## Calculated ionisation energy and minimum direct gap of films with (11-20) faces

The table lists the ionisation energy and minimum direct gap of 9 films with (11-20) faces. All values were calculated with PBEsol in GPAW 26.7.0.

```
crystal           crystal structure                     film  ionisation energy (eV)  minimum direct gap (eV)
MgSiAs2(11-20)                    –  10 Å, As at the surface                     4.7                    0.419
Cd4BiPCl2(11-20)                  –   9 Å, Bi at the surface                     4.8                    0.664
CaLiGaAs2(11-20)               P3m1                    6.2 Å                     4.4                    0.733
GeSnTeSe(11-20)                 R3m                    4.2 Å                     4.7                    0.842
GaInSbP(11-20)                 P3m1                    8.4 Å                     4.8                    1.073
GaSb(11-20)                wurtzite                    4.3 Å                     5.1                    1.280
AlCuTe2(11-20)                 P3m1                    4.2 Å                     5.2                    1.757
ZnHgS2(11-20)                  P3m1                    5.9 Å                     6.0                    1.847
SiGe(11-20)                wurtzite          5.8 Å, H-capped                     5.1                    2.469
```

As a rule, the minimum direct gap is larger in the crystals whose ionisation energy is higher. The rule is not strict. Cd4BiPCl2(11-20) has a higher ionisation energy than GeSnTeSe(11-20) (4.8 eV against 4.7 eV). Yet its minimum direct gap is smaller: 0.664 eV against 0.842 eV.